# Crystals of space group P-6m2 that contain selenium: maximum zone-centre phonon frequency without LO shift and lattice parameter a

Data: maximum zone-centre phonon frequency without LO shift and lattice parameter a of 9 crystals of space group P-6m2 that contain selenium, each value calculated in CP2K with LDA.

\begin{tabular}{lrr}
\hline
crystal & max. phonon at Γ, no LO shift (cm⁻¹) & a (Å) \\
\hline
MoSeS & 463.82 & 3.194 \\
Ga2TeSe & 300.08 & 3.892 \\
In2SeS & 282.31 & 3.906 \\
YHSe & 1136.96 & 3.755 \\
Ga2SeS & 350.79 & 3.637 \\
MoTeSe & 340.11 & 3.388 \\
Y2GaInSe6 & 256.73 & 4.376 \\
InSe & 231.08 & 3.984 \\
In2TeSe & 217.92 & 4.132 \\
\hline
\end{tabular}

Highest value of lattice parameter a: Y2GaInSe6, 4.376 Å. Lowest value: MoSeS, 3.194 Å. A larger lattice parameter a generally goes with a lower maximum zone-centre phonon frequency without LO shift. YHSe and MoTeSe run against this tendency. YHSe has the larger lattice parameter a, 3.755 Å against 3.388 Å, but its maximum zone-centre phonon frequency without LO shift, 1136.96 cm⁻¹, is higher than the 340.11 cm⁻¹ of MoTeSe. Mean lattice parameter a: 4.099 Å for the 4 crystals that contain indium, 3.573 Å for the rest.